**Results for crystals that contain germanium: density and mean nearest-neighbour distance**

For 18 crystals that contain germanium we compute the density and mean nearest-neighbour distance with PBE in VASP 6.6.1. The table gives the values. The column for the mean atomic mass follows from each formula and needs no calculation.

```
crystal        structure  density (g/cm³)  mean nearest-neighbour distance (Å)  mean atomic mass (u)
Na2ZnGe             Cmcm              3.2                                 2.80                    46
Si3GeC              C2/m              3.4                                 2.06                    34
Si2Ge5Sn            P3m1              4.6                                 2.47                    67
ZnGeSbP             Pmm2              4.9                                 2.47                    73
Ge2Sb2Te2Se2S         Cm              5.2                                 2.64                    93
Ge2Sb2Te3Se2          Cm              5.6                                 2.73                   103
HfTi2GeO8           P422              6.5                                 1.93                    40
GeBi2Te2Se2         Imm2              6.6                                 2.79                   129
Ge5Sn3Sb4             P2              6.7                                 2.91                   101
Cr3GeN              R-3m              7.1                                 2.08                    49
ScMn6Ge6          P6/mmm              7.3                                 2.54                    62
Hf2SiGeO8             Pm              7.5                                 1.92                    49
GePb                R-3m              7.7                                 2.66                   140
Ni2Pd2SiGe3           Pm              8.1                                 2.40                    72
Y2Au2GeSn           P3m1              9.4                                 2.83                   127
Ti2TaRu3Ge3         Amm2              9.6                                 2.55                    89
Ni3Pt5Si6Ge2          Pm             10.4                                 2.39                    92
Au6GeSn             Pmm2             15.1                                 2.91                   172
```

The table shows a tendency for the mean nearest-neighbour distance to increase with the mean atomic mass. A comparison of Ni3Pt5Si6Ge2 and Na2ZnGe runs against this tendency. Ni3Pt5Si6Ge2 has the higher mean atomic mass of the two (92 u against 46 u), while its mean nearest-neighbour distance (2.39 Å) is smaller than that of Na2ZnGe (2.80 Å). Calculations with PBE usually give slightly larger volumes than measurements, and hence slightly lower densities. Whether each crystal can be made lies outside what these calculations show, and some exist only on paper.